**Crystals that contain copper compared by elastic constant C11, shear modulus and elastic constant C12**

This entry collects the elastic constant C11, shear modulus and elastic constant C12 of 15 crystals that contain copper. All values come from PET-OMat-S calculations run in UPET.

```
crystal,structure,C11 (GPa),shear modulus (GPa),C12 (GPa)
Ta3Cu,Cu3Au type,179.13,26.3,179
CuIr,R-3m,423.52,93.1,177
CoCu,WC type,290.44,65.5,159
Ta2CoCu,P4/mmm,265.40,40.1,158
Cu3Rh,R-3m,280.36,65.9,120
Nb2CoCuSn2,P3m1,219.32,53.7,119
In2Ni2Cu,P3m1,144.66,29.9,102
Cd3Cu7Ag2,P-4m2,118.16,29.1,96
Ti2AlCu,I4/mmm,149.43,38.1,96
Al3Cu2Ag,P4/mmm,145.72,24.7,88
Al5NiCu,R3m,139.10,28.9,77
Co3Ni2Cu2,I4mm,313.51,79.7,69
InCuSe2,R3m,86.56,19.1,42
Y2Ga8Cu,P4/mmm,106.11,32.9,41
Li4CuAgBi2,R3m,75.42,14.6,30
```

Crystals with a higher elastic constant C11 tend to have a higher shear modulus as well, though the trend is not strict. Compare Ta3Cu with Y2Ga8Cu. The former has the higher elastic constant C11, 179.13 GPa against 106.11 GPa, but its shear modulus is lower, 26.3 GPa against 32.9 GPa. At 93.1 GPa, the shear modulus of CuIr is the highest listed, whereas that of Li4CuAgBi2, at 14.6 GPa, is the lowest. A mean shear modulus of 22.8 GPa is found for the 3 crystals that contain silver, compared with 47.8 GPa for all other entries.